## Hydrogen-doped crystals, with calculated maximum gap near the Fermi level, change in volume per atom and distance to the site's neighbours

The table below lists maximum gap near the Fermi level, change in volume per atom and distance to the site's neighbours for 7 hydrogen-doped crystals, calculated with PBEsol in VASP.

```
crystal    crystal structure                     defect  max. gap near the Fermi level (eV)  change in volume (%)  mean distance to neighbours (Å)
SiC                 wurtzite  H-doped, cell of 48 atoms                               1.437                  0.49                           2.1086
LiF                 wurtzite  H-doped, cell of 36 atoms                               5.795                  0.01                           1.8786
KBe2BO3F2                R32  H-doped, cell of 36 atoms                               4.960                 −0.50                           1.4524
MgCO3                   R-3c  H-doped, cell of 30 atoms                               4.074                  0.53                           1.1118
MgZnO2                    Pm  H-doped, cell of 32 atoms                               2.145                  1.53                           2.0999
SrO                rock salt  H-doped, cell of 32 atoms                               3.116                  0.22                           2.6621
ZrO2                P4_2/nmc  H-doped, cell of 24 atoms                               3.686                 −0.74                           2.0268
```

- The largest distance to the site's neighbours in the table is that of H-doped SrO, at 2.6621 Å, and the smallest is that of H-doped MgCO3, at 1.1118 Å.
- The data indicate that a smaller maximum gap near the Fermi level is usually found alongside a larger distance to the site's neighbours.
- An exception is found in H-doped LiF and H-doped MgCO3: the distance to the site's neighbours of H-doped LiF is larger (1.8786 Å against 1.1118 Å), but its maximum gap near the Fermi level of 5.795 eV is larger than the 4.074 eV of H-doped MgCO3.